The table below gives calculated density of states near the Fermi level, work function, surface energy and mean nearest-neighbour distance for 10 films that contain lithium, obtained with PBEsol as implemented in GPAW.

\begin{tabular}{lrrrrrr}
\hline
crystal & crystal structure & film & DOS within 0.2 eV of the Fermi level (states/eV per atom) & work function (eV) & surface energy (J/m²) & mean nearest-neighbour distance (Å) \\
\hline
LiSc(110) & P4/mmm & 12.5 Å & 1.44 & 3.2 & 0.93 & 2.938 \\
LiSc2Pt(110) & Heusler & 4.6 Å & 1.35 & 3.5 & 1.28 & 2.681 \\
LiIr3(100) & Imm2 & 4.0 Å & 1.29 & 4.5 & 2.87 & 2.517 \\
LiIr(11-20) & WC type & 5.3 Å & 0.76 & 4.0 & 2.09 & 2.530 \\
BaLi2Ga2(100) & I4/mmm & 9.9 Å & 0.46 & 2.8 & 0.60 & 2.737 \\
LiMgPdSn(110) & F-43m & 4.5 Å & 0.44 & 3.9 & 0.92 & 2.688 \\
Li2InAg(110) & F-43m & 6.9 Å & 0.44 & 3.8 & 0.87 & 2.708 \\
Li2Mg3Au(10-10) & P-3m1 & 8.0 Å & 0.42 & 3.3 & 0.89 & 2.767 \\
Li2AgGe(110) & Heusler & 6.6 Å & 0.39 & 3.9 & 0.79 & 2.602 \\
LiTiS2(10-10) & P-3m1 & 11.7 Å & 0.37 & 4.6 & 0.68 & 2.398 \\
\hline
\end{tabular}

At 1.44 states/eV per atom, the density of states near the Fermi level of LiSc(110) is the highest in the table, whereas that of LiTiS2(10-10), at 0.37 states/eV per atom, is the lowest. There is a broad tendency for a higher density of states near the Fermi level to go with a higher surface energy. The trend does not hold for BaLi2Ga2(100) and Li2Mg3Au(10-10). Although BaLi2Ga2(100) has the higher density of states near the Fermi level of the two (0.46 states/eV per atom versus 0.42 states/eV per atom), its surface energy of 0.60 J/m² is lower than that of Li2Mg3Au(10-10) (0.89 J/m²).